Outward shift of the neighbours, gap between filled and empty levels and defect formation energy of point defects in crystals that contain silicon

I calculated the outward shift of the neighbours, gap between filled and empty levels and defect formation energy of 7 point defects in crystals that contain silicon with PBEsol. The program used was VASP. The results are collected in the table.

| crystal | crystal structure | defect | mean outward shift of neighbours (Å) | gap between filled and empty levels (eV) | defect formation energy (eV) |
|---|---|---|---|---|---|
| ScInSi2O7 | C2 | Si vacancy, cell of 32 atoms | 0.36 | 0.000 | 15.4 |
| Si15C | Amm2 | Si vacancy (site 5 of 11), cell of 31 atoms | 0.14 | 0.000 | 2.7 |
| OsSi | P2_13 | Os vacancy, cell of 31 atoms | -0.18 | 0.000 | -0.1 |
| RuSi | P2_13 | Ru-on-Si antisite, cell of 32 atoms | -0.01 | 0.000 | 4.5 |
| SiGeSn2O8 | C2/m | Si-on-Sn antisite, cell of 36 atoms | -0.19 | 1.250 | -2.6 |
| SiC | P6_3mc | C-on-Si antisite (site 2 of 3), cell of 48 atoms | -0.19 | 1.716 | 3.2 |
| SiGeO4 | Pmmm | O vacancy (next to 1 Ge and 2 Si), cell of 35 atoms | -0.18 | 3.026 | 4.8 |

In most cases, a larger gap between filled and empty levels goes with a smaller outward shift of the neighbours. One exception can be seen when the O vacancy in SiGeO4 is compared with the Si-on-Sn antisite in SiGeSn2O8. The O vacancy in SiGeO4 has the larger gap between filled and empty levels, 3.026 eV against 1.250 eV. But its outward shift of the neighbours is larger, -0.18 Å against -0.19 Å.

Every defect in this list is neutral. Atoms are exchanged with the pure elements to form it, and the energies are given on that basis.